The following data cover 10 point defects in crystals that contain arsenic. For each, the table gives the change in volume per atom and distance to the site's neighbours, calculated with PBEsol in GPAW 26.7.0.

| crystal | crystal structure | defect | change in volume (%) | mean distance to neighbours (Å) |
|---|---|---|---|---|
| In6SbAs2P3 | P3m1 | S-doped, cell of 36 atoms | 0.263 | 2.650 |
| AlGaSbAs | Pmm2 | 12.5% Se | −0.478 | 2.579 |
| In4AsP3 | I-42m | Ge-doped, cell of 32 atoms | 0.707 | 2.598 |
| AlGaIn2As4 | R3m | Pb-doped, cell of 32 atoms | 2.628 | 2.739 |
| MoAs | P6_3/mmc | 25% P | −2.807 | 2.444 |
| Ga6SbAs5 | P3m1 | Si-doped, cell of 36 atoms | 0.226 | 2.432 |
| Al3Ga3Sb4As2 | Cm | Sn-doped, cell of 24 atoms | −0.027 | 2.617 |
| Al2In2AsP3 | Pm | Se-doped, cell of 32 atoms | 0.423 | 2.617 |
| Ga3Sb2As | Imm2 | Si-doped, cell of 30 atoms | 0.225 | 2.534 |
| YCuAsP | P4/nmm | 25% Pb | 3.776 | 2.924 |

As a rule, crystals with a larger distance to the site's neighbours also have a larger change in volume per atom, though the tendency is not strict. AlGaSbAs with 12.5% Se and Si-doped Ga6SbAs5 show an exception. The distance to the site's neighbours is larger for AlGaSbAs with 12.5% Se (2.579 Å, against 2.432 Å for Si-doped Ga6SbAs5), yet the change in volume per atom of AlGaSbAs with 12.5% Se is smaller: −0.478 % against 0.226 %.